Calculations with CP2K at the PBEsol level furnish the formation energies of the 11 crystals of space group Cm collected in the following table. The mean atomic mass depends only on the formula and is therefore not a calculated quantity.

| crystal | formation energy (eV/atom) | mean atomic mass (u) |
|---|---|---|
| ZrHfSi2C4 | −0.0733 | 46.7 |
| ZrSi4Ge4C | 0.2006 | 50.6 |
| Si2Ge2Sn | 0.0842 | 64.0 |
| ScAlN2 | −1.6521 | 25.0 |
| Al2Ga3InAs6 | −0.3078 | 69.0 |
| ZnCd3Te4 | −0.3451 | 114.1 |
| SiGe2Sn | 0.0726 | 73.0 |
| Si5Sn2C3 | 0.4002 | 41.4 |
| Si3Ge6Sn | 0.0520 | 63.9 |
| W5Si6Ge4 | −0.1663 | 91.9 |
| Cr3WMo2N6 | −0.6541 | 51.3 |

Knowing the mean atomic mass of a crystal in this set would tell one little about its formation energy. Averaged over the 7 crystals that contain silicon, the formation energy is 0.0814 eV/atom, compared with −0.7398 eV/atom for the others. The extremes of formation energy are found in Si5Sn2C3 (0.4002 eV/atom) and ScAlN2 (−1.6521 eV/atom). Consider ZrSi4Ge4C and Cr3WMo2N6. Their mean atomic masses are nearly equal, 50.6 u against 51.3 u, whereas their formation energies, 0.2006 eV/atom against −0.6541 eV/atom, are not. Calculations of this kind do not reveal whether all of these crystals can actually be made, and some of them exist only on paper.